## Computed band gaps of crystals of space group I-4m2

Below you will find band gaps of 6 crystals of space group I-4m2. The numbers come from MS2 calculations run in GPAW 26.7.0. We did not relax the structures in this step. That had already been done with HSE06. The average atomic mass needs no calculation of this kind, since the formula fixes it.

| crystal | band gap (eV) | mean atomic mass (u) |
|---|---|---|
| TiSiO4 | 2.588 | 23 |
| TiGeO4 | 2.947 | 31 |
| TiSnO4 | 2.860 | 38 |
| Al2CuAsS2 | 1.190 | 43 |
| Al2CuAsSe2 | 1.074 | 58 |
| Al2CuAsTe2 | 1.091 | 75 |

- In most cases a higher mean atomic mass goes along with a smaller band gap.
- Compare TiGeO4 with TiSiO4: TiGeO4 has the higher mean atomic mass, 31 u against 23 u, and still its band gap is larger, 2.947 eV against 2.588 eV.
- The band gap is largest for TiGeO4, at 2.947 eV, and smallest for Al2CuAsSe2, at 1.074 eV.